The table lists the mean nearest-neighbour distance, bulk modulus, Young's modulus and elastic constant C13 of 9 crystals of space group R-3m, calculated with SevenNet-0 in SevenNet.

```
crystal     mean nearest-neighbour distance (Å)  bulk modulus (GPa)  Young's modulus (GPa)  C13 (GPa)
Ni3SnPbS2                                  2.36                  55                   55.4      43.33
Fe2NiCu                                    2.49                 157                  166.2      43.47
Sn2SeS                                     2.96                  51                   51.1      44.14
MgPbSe2                                    2.87                  61                   70.2      46.96
Mg2Sc3GaO8                                 2.04                 143                  169.5      89.40
Cu3Ir                                      2.60                 169                  122.1     105.88
Al4AgRhRu2                                 2.56                 175                  116.6     144.91
Zr2NO                                      2.29                 203                  134.2     176.61
Ta4NbC5                                    2.24                 309                  339.7     249.39
```

The highest elastic constant C13 belongs to Ta4NbC5 (249.39 GPa), the lowest to Ni3SnPbS2 (43.33 GPa). The table shows a tendency for the bulk modulus to increase along with the elastic constant C13. MgPbSe2 departs from this tendency: its elastic constant C13 is higher than that of Fe2NiCu (46.96 GPa against 43.47 GPa), yet its bulk modulus is lower (61 GPa against 157 GPa). The elastic constant C13 hardly separates Fe2NiCu (43.47 GPa) from Sn2SeS (44.14 GPa), while the bulk modulus does: 157 GPa against 51 GPa.